I ran AM05 calculations in SIESTA for 8 crystals that contain zinc and collected their band gap, density and mean nearest-neighbour distance in the table below.

```
crystal      structure  band gap (eV)  density (g/cm³)  mean nearest-neighbour distance (Å)
ZnS             P6_3mc           2.47              4.2                               2.3197
Ti2ZnSi           Pmmm           0.00              5.5                               2.6989
ZnCd5Te6          P31m           0.85              5.7                               2.7574
ZnO        zinc blende           0.86              5.7                               1.9710
ZnGeN2          Pna2_1           1.94              6.0                               1.9086
La6ZnInC2       P4/mmm           0.00              6.3                               2.7891
ZnGa4           P4/nbm           0.00              6.4                               2.6204
Zn3Bi           I4/mmm           0.00              9.0                               2.9723
```

As a rule in this table, a larger mean nearest-neighbour distance goes together with a smaller band gap. I note ZnCd5Te6 against ZnGa4 as an exception: the mean nearest-neighbour distance is 2.7574 Å vs. 2.6204 Å, so the mean nearest-neighbour distance of ZnCd5Te6 is larger, while its band gap, 0.85 eV, is larger than the 0.00 eV I get for ZnGa4.